### Computed lattice parameter a, density and formation energy across a set of crystals with the fluorite structure

This table reports the lattice parameter a, density and formation energy of 11 crystals with the fluorite structure, calculated with r2SCAN using VASP 6.6.1. The column of mean atomic masses is derived from the formulas rather than computed.

| crystal | a (Å) | density (g/cm³) | formation energy (eV/atom) | mean atomic mass (u) |
|---|---|---|---|---|
| SiO2 | 4.5313 | 4.29 | -1.71 | 20 |
| LaI2 | 7.8437 | 5.41 | -1.55 | 131 |
| HfSi2 | 6.2351 | 6.43 | 0.29 | 78 |
| TaAl2 | 6.2342 | 6.44 | 0.58 | 78 |
| GeO2 | 4.7500 | 6.48 | -1.10 | 35 |
| NiAs2 | 5.8167 | 7.04 | -0.08 | 70 |
| WSi2 | 5.8571 | 7.93 | 0.60 | 80 |
| AuO2 | 5.1377 | 11.21 | 0.49 | 76 |
| IrO2 | 4.9274 | 12.46 | -0.51 | 75 |
| NiPt2 | 5.7230 | 15.91 | 0.14 | 150 |
| PtW2 | 6.0525 | 16.86 | 0.92 | 188 |

There is a general tendency for the mean atomic mass to be higher where the lattice parameter a is larger. Compared with NiPt2, HfSi2 has a larger lattice parameter a (6.2351 Å vs. 5.7230 Å) and still a lower mean atomic mass (78 u vs. 150 u), contrary to the trend. Close agreement in lattice parameter a between NiAs2 (5.8167 Å) and NiPt2 (5.7230 Å) is not matched by their mean atomic mass, which is 70 u and 150 u.